A table of crystals that contain lead with their minimum direct gap and effective electron mass

The table lists 6 crystals that contain lead with their minimum direct gap and effective electron mass, calculated with PBEsol+U in Quantum ESPRESSO 7.5. A relaxation with PBEsol preceded these calculations and fixed the structures. Unlike the other columns, the mean atomic mass comes directly from the formula, not from the calculations. These results say nothing about whether each crystal can be made. Several exist only as calculated structures.

| crystal | structure | minimum direct gap (eV) | electron mass (mₑ) | mean atomic mass (u) |
|---|---|---|---|---|
| Ba2TiPbO6 | P4mm | 1.45 | 0.4 | 63 |
| ZnPbSeS | P3m1 | 1.47 | 0.4 | 96 |
| Mg4SiPbO8 | F-43m | 1.77 | 0.2 | 33 |
| CuPb2BrO2 | R-3m | 2.12 | 0.6 | 98 |
| BaZr2PbO6 | Pmm2 | 3.55 | 0.7 | 62 |
| BaHf2PbO6 | Pmm2 | 3.70 | 0.9 | 80 |

Crystals with a larger minimum direct gap mostly have a larger effective electron mass as well. For Mg4SiPbO8 and Ba2TiPbO6, the minimum direct gap is 1.77 eV and 1.45 eV, and the effective electron mass is 0.2 mₑ and 0.4 mₑ. Here the crystal with the larger minimum direct gap has the smaller effective electron mass, against the tendency. BaHf2PbO6 has the largest effective electron mass in the table, 0.9 mₑ, and Mg4SiPbO8 the smallest, 0.2 mₑ. The 3 crystals that contain barium have a mean effective electron mass of 0.7 mₑ, the others one of 0.4 mₑ.